**Results for crystals of space group Pnma that contain oxygen: static permittivity, maximum zone-centre phonon frequency without LO shift and minimum direct gap**

Calculations with PBEsol in VASP 6.6.1 were carried out for 16 crystals of space group Pnma that contain oxygen, and the resulting static permittivity, maximum zone-centre phonon frequency without LO shift and minimum direct gap are collected below.

| crystal | static relative permittivity | max. phonon at Γ, no LO shift (cm⁻¹) | minimum direct gap (eV) |
|---|---|---|---|
| HfO2 | 25.0 | 700.0 | 3.25 |
| PbCO3 | 25.4 | 1475.8 | 3.33 |
| ThO2 | 34.9 | 595.3 | 3.39 |
| GaHO2 | 11.6 | 2494.9 | 3.61 |
| SrZrO3 | 36.2 | 777.5 | 3.76 |
| YGaO3 | 19.9 | 649.8 | 3.98 |
| SrHfO3 | 29.2 | 811.4 | 4.21 |
| LiScO2 | 11.3 | 683.1 | 4.28 |
| Li2HIO | 4.9 | 3504.2 | 4.37 |
| Mg2SiO4 | 7.1 | 964.8 | 4.71 |
| ScHO2 | 13.6 | 2898.4 | 4.71 |
| LiClO3 | 6.7 | 964.9 | 4.83 |
| YHO2 | 11.3 | 2815.3 | 4.90 |
| Li2HClO | 4.3 | 3547.2 | 5.19 |
| KClO3 | 5.1 | 958.7 | 5.56 |
| AlHO2 | 9.0 | 2594.5 | 5.95 |

On the whole, the minimum direct gap is smaller where the static permittivity is higher, although the tendency is not strict. An exception is seen for SrZrO3 and HfO2: SrZrO3 has the higher static permittivity of the two (36.2 against 25.0), yet its minimum direct gap is larger (3.76 eV against 3.25 eV).